Electron affinity and minimum direct gap across a set of films with (100) faces

The workflow computed electron affinity and minimum direct gap for 15 films with (100) faces. It used LDA as the method and Quantum ESPRESSO as the program. The results are collected in the following table. The structures used here come from a prior relaxation with PBEsol.

| crystal | crystal structure | film | electron affinity (eV) | minimum direct gap (eV) |
|---|---|---|---|---|
| SiGeO4(100) | P-42_1m | 8.6 Å | 5.76 | 2.94 |
| Al5As3P2(100) | I-4m2 | 5.9 Å | 5.36 | 0.49 |
| Hf5S2O8(100) | – | 12 Å, S at the surface | 5.30 | 1.45 |
| IrSbTe(100) | Pca2_1 | 12.8 Å | 4.88 | 0.38 |
| Nb2O5(100) | C2/m | 12.9 Å | 4.72 | 2.33 |
| Sc2GeTe2Se2(100) | Imm2 | 8.4 Å | 4.37 | 0.54 |
| SiO2(100) | rutile | 10.5 Å | 4.37 | 4.53 |
| YTaO4(100) | P2_1 | 15.3 Å | 4.30 | 2.83 |
| SiGeSn(100) | C2/m | 12.4 Å, H-capped | 4.16 | 0.55 |
| HfO2(100) | rutile | 12.0 Å | 4.03 | 4.07 |
| ZrO2(100) | P4_2/mnm | 9.7 Å | 3.93 | 3.95 |
| SiGe(100) | C2/m | 12.8 Å, H-capped | 3.86 | 0.81 |
| Si5Ge(100) | Imm2 | 7.8 Å, H-capped | 3.74 | 1.09 |
| Al2O3(100) | C2/m | 22.9 Å | 2.81 | 4.56 |
| K2HgO2(100) | I4/mmm | 7.8 Å | 1.73 | 1.43 |

The minimum direct gap does not follow the electron affinity in any clear way here. Sc2GeTe2Se2(100) and YTaO4(100) have nearly the same electron affinity, 4.37 eV and 4.30 eV. Their minimum direct gap differs clearly, with 0.54 eV for Sc2GeTe2Se2(100) and 2.83 eV for YTaO4(100).